# Calculated band gaps for crystals of space group R-3

This table collects calculated band gaps for 9 crystals of space group R-3. The method throughout is r2SCAN, and the program is Quantum ESPRESSO 7.5. All structures were first relaxed with PBEsol. Only then were the listed properties calculated, with a different method. The mean atomic mass listed here follows from the formula alone and is not an output of the calculations.

| crystal | mean atomic mass (u) | band gap (eV) |
|---|---|---|
| Cu2IrReN6 | 58.96 | 0.0 |
| HfAg2MoO6 | 58.62 | 1.2 |
| FeNi3S8 | 40.70 | 0.0 |
| LiNbCl6 | 39.07 | 2.5 |
| NaNbO3 | 32.78 | 4.6 |
| TiZnO3 | 32.25 | 3.6 |
| Si | 28.09 | 0.0 |
| Sc2O3 | 27.58 | 4.8 |
| LiNbF6 | 26.73 | 6.0 |

As a rule, crystals with a higher mean atomic mass have a smaller band gap, though the tendency is not strict. Compare LiNbCl6 with Si: the mean atomic mass of LiNbCl6 is higher (39.07 u against 28.09 u), while its band gap is larger (2.5 eV against 0.0 eV). This runs against the tendency. Although the mean atomic mass of Si (28.09 u) is close to that of Sc2O3 (27.58 u), their band gaps are well apart, at 0.0 eV and 4.8 eV.